The table below gives the volume per atom, band gap and density of 12 crystals of three elements, calculated with mBEEF in VASP.

```
crystal   structure  volume per atom (Å³)  band gap (eV)  density (g/cm³)
Al3NiRu2     P4/mmm                  12.7           0.00            7.473
Ta4NiPt        I422                  16.0           0.00           16.898
Al3NiCu2     P4/mmm                  12.4           0.00            5.968
TaRuN        P4/nmm                  11.7           0.00           13.958
AlGaBi2         R3m                  32.1           0.00            6.651
VNi4Mo         Pmmn                  11.4           0.00            9.235
IrRuO4         Cmmm                  10.5           0.00            9.454
Nb6AlPb        Pm-3                  17.9           0.00            9.190
ZnGeO3          R3c                   9.6           2.25            6.451
TiSiO4        I-4m2                  10.0           2.51            3.882
KNbO3           R3m                  13.4           3.33            4.470
LiGaS2        I-42d                  19.8           3.87            2.955
```

There is a general tendency for a higher density to be accompanied by a smaller band gap. Compare ZnGeO3 with Al3NiCu2: the density is 6.451 g/cm³ for ZnGeO3 and 5.968 g/cm³ for Al3NiCu2, so higher for ZnGeO3, whereas the band gap of ZnGeO3, 2.25 eV, is larger than that of Al3NiCu2, 0.00 eV. The values of density span the interval between LiGaS2, with 2.955 g/cm³, and Ta4NiPt, with 16.898 g/cm³.